**Calculated band gaps of crystals of space group R-3m**

Given below are band gaps of 7 crystals of space group R-3m, as calculated with HSE06 using PySCF 2.15.1. Structures were relaxed beforehand with PBEsol, not with the method used here. No calculation was needed for the mean atomic mass, which follows directly from the formula.

```
crystal	band gap (eV)	mean atomic mass (u)
KLaS2	3.3	61
CsLaCl4	6.1	69
RbLaS2	3.3	72
CsLaS2	3.2	84
CsBiSe2	1.6	125
SnPbTe2	0.6	145
TlBiTe2	0.3	167
```

A higher mean atomic mass mostly goes with a smaller band gap here. Against this trend, the band gap of CsLaCl4 (6.1 eV) is larger than that of KLaS2 (3.3 eV), even though the mean atomic mass of CsLaCl4 (69 u) is higher than that of KLaS2 (61 u). The band gap ranges from 0.3 eV for TlBiTe2 to 6.1 eV for CsLaCl4. A mean band gap of 4.0 eV is found for the 4 crystals that contain lanthanum, against 0.8 eV for the rest.